Formation energy, volume per atom, density and density of states near the Fermi level for crystals that contain silicon

Calculated formation energy, volume per atom, density and density of states near the Fermi level for 12 crystals that contain silicon are given in the table. The calculations used r2SCAN as implemented in VASP.

\begin{tabular}{lrrrr}
\hline
crystal & formation energy (eV/atom) & volume per atom (Å³) & density (g/cm³) & DOS within 0.2 eV of the Fermi level (states/eV per atom) \\
\hline
Ti3Co3Si2Sn (P-62m) & -0.5539 & 13.95 & 6.55 & 0.72 \\
CoNi3SiGe (P3m1) & -0.2894 & 10.98 & 8.46 & 0.56 \\
Ti3PtSi4 (Pm) & -0.5995 & 14.76 & 6.34 & 0.56 \\
RuMo2Si6 (P-3m1) & -0.0959 & 15.31 & 5.56 & 0.52 \\
TiIrSi2 (P2\_1/m) & -0.6324 & 14.16 & 8.69 & 0.48 \\
WSi2 (P6/mmm) & 0.4365 & 13.71 & 9.69 & 0.40 \\
SrScSi4 (I-4m2) & -0.3450 & 20.14 & 3.37 & 0.34 \\
Au3SiSn3 (Cm) & -0.0254 & 22.66 & 10.21 & 0.33 \\
Cs4Si3Se3 (Fmm2) & -0.6017 & 38.29 & 3.70 & 0.26 \\
ZrSi3Ge4 (Cm) & 0.0005 & 18.72 & 5.17 & 0.18 \\
Si3Sn2 (Imm2) & 0.1565 & 25.53 & 4.18 & 0.04 \\
Si5Sn2Pb (Cmm2) & 0.2299 & 25.57 & 4.75 & 0.04 \\
\hline
\end{tabular}

Ti3Co3Si2Sn and WSi2 have nearly the same volume per atom (13.95 Å³ and 13.71 Å³), but clearly different densities of states near the Fermi level (0.72 states/eV per atom and 0.40 states/eV per atom). There is a general tendency for the density of states near the Fermi level to be lower in crystals whose volume per atom is larger, with some departures.

An exception is Ti3PtSi4: its volume per atom (14.76 Å³) is larger than that of WSi2 (13.71 Å³), yet its density of states near the Fermi level (0.56 states/eV per atom) is higher than that of WSi2 (0.40 states/eV per atom). Likewise, Au3SiSn3 has a larger volume per atom than ZrSi3Ge4 (22.66 Å³ compared with 18.72 Å³), while the density of states near the Fermi level of Au3SiSn3, 0.33 states/eV per atom, is higher than the 0.18 states/eV per atom found for ZrSi3Ge4. A mean density of states near the Fermi level of 0.59 states/eV per atom is found for the 3 crystals that contain titanium, compared with 0.30 states/eV per atom for the remainder.